Table of birefringence and band gap for crystals of space group P-42m

This table holds calculated birefringence and band gap for 6 crystals of space group P-42m. I ran the calculations in the unnamed plane-wave code at the r2SCAN level.

| crystal | birefringence, extraordinary less ordinary index | band gap (eV) |
|---|---|---|
| LiTaCu2Se4 | -0.3955 | 1.720 |
| LiTaCu2S4 | -0.4100 | 2.066 |
| HfTi3O8 | -0.3105 | 2.871 |
| ScAlGa2N4 | -0.0228 | 3.001 |
| Zr3HfO8 | -0.1257 | 4.719 |
| ZrHf3O8 | -0.1143 | 5.012 |

In this table the largest band gap belongs to ZrHf3O8, with 5.012 eV, and the smallest band gap to LiTaCu2Se4, with 1.720 eV. Where the band gap is larger, the birefringence tends to be higher too. One deviation concerns LiTaCu2S4 and LiTaCu2Se4: with 2.066 eV against 1.720 eV, LiTaCu2S4 has the larger band gap, yet its birefringence, -0.4100, is lower than the -0.3955 of LiTaCu2Se4. I split the table into the 3 crystals that contain oxygen and the others. The mean band gap is 4.201 eV for the first group and 2.262 eV for the second.